Computed values of degree of spin polarisation near the Fermi level, density of states near the Fermi level and Fermi velocity, crystals that contain titanium

Listed below are the degree of spin polarisation near the Fermi level, density of states near the Fermi level and Fermi velocity of 7 crystals that contain titanium, as calculated with WC in FLEUR. For the geometry, we used structures that had already been relaxed with PBEsol. The mean atomic mass is taken from the formula of each crystal rather than from the calculations.

```
crystal             degree of spin polarisation (%)  DOS within 0.2 eV of the Fermi level (states/eV per atom)  mean atomic mass (u)  mean Fermi velocity (×10⁵ m/s)
KTiSe2 (R3m)                                     39                                                       0.48                    61                           2.129
TiAu2 (I4/mmm)                                   36                                                       0.59                   147                           2.137
TiTaCu2 (P4/mmm)                                  4                                                       1.02                    89                           2.143
TiCo3 (Cu3Au type)                               35                                                       1.40                    56                           2.264
TiCrCN (R3m)                                     42                                                       0.74                    31                           2.392
Ti2CoMo (P4/mmm)                                  5                                                       0.98                    63                           2.784
TiAlNiAg (P4mm)                                   6                                                       0.85                    60                           3.658
```

The density of states near the Fermi level and the degree of spin polarisation near the Fermi level tend to move in opposite directions: where the density of states near the Fermi level is higher, the degree of spin polarisation near the Fermi level is usually lower. An exception: TiCo3 has a density of states near the Fermi level of 1.40 states/eV per atom and Ti2CoMo one of 0.98 states/eV per atom, so the density of states near the Fermi level of TiCo3 is higher. Even so, the degree of spin polarisation near the Fermi level of TiCo3 (35 %) is higher than that of Ti2CoMo (5 %). TiCrCN has the highest degree of spin polarisation near the Fermi level of all entries (42 %), while TiTaCu2 has the lowest (4 %).